## Computed work function, mean nearest-neighbour distance and density of states near the Fermi level of films that contain sulfur

For 16 films that contain sulfur, work function, mean nearest-neighbour distance and density of states near the Fermi level were calculated with PBE in SIESTA and are tabulated below.

```
crystal           crystal structure                     film  work function (eV)  mean nearest-neighbour distance (Å)  DOS within 0.2 eV of the Fermi level (states/eV per atom)
V2SO3(100)                        –    9 Å, S at the surface                5.88                                1.922                                                        0.4
AuS(10-10)                        –   10 Å, S at the surface                5.86                                2.409                                                        0.8
Sc2S2O(0001)                      –    7 Å, S at the surface                5.50                                2.332                                                        0.2
Ru5S2O8(100)                      –   11 Å, S at the surface                5.43                                1.988                                                        0.6
Cr5S4O6(001)                      –    7 Å, S at the surface                5.40                                1.887                                                        0.3
Ir5S2O8(100)                      –   11 Å, S at the surface                5.40                                2.010                                                        0.6
Al4P2TeS2(11-20)                  –   8 Å, Te at the surface                5.22                                2.442                                                        0.4
PtTeS(11-20)                   P3m1                    7.7 Å                5.07                                2.466                                                        0.7
Ni3S2(0001)                     R32                    4.7 Å                5.05                                2.206                                                        1.4
LiNiSO(11-20)                   R3m                    4.6 Å                4.69                                1.966                                                        0.7
TlNi2S2(101)                      –    7 Å, S at the surface                4.49                                2.379                                                        1.1
LiTiS2(10-10)                 P-3m1                   11.7 Å                4.43                                2.431                                                        0.4
TlNi2SeS(101)                     –   7 Å, Se at the surface                4.39                                2.404                                                        1.2
Nb2SnS(010)                    Imm2                    7.1 Å                4.02                                2.576                                                        0.9
Sr3La3S2I10(001)                  –    9 Å, S at the surface                3.04                                3.125                                                        0.3
Mg2HgPbS4(110)                    –  11 Å, Pb at the surface                3.03                                2.639                                                        0.1
```

The density of states near the Fermi level is highest for Ni3S2(0001), at 1.4 states/eV per atom, and lowest for Mg2HgPbS4(110), at 0.1 states/eV per atom. Density of states near the Fermi level and mean nearest-neighbour distance show no clear relation in this table. The 4 crystals that contain nickel have a mean density of states near the Fermi level of 1.1 states/eV per atom, against 0.5 states/eV per atom for the rest.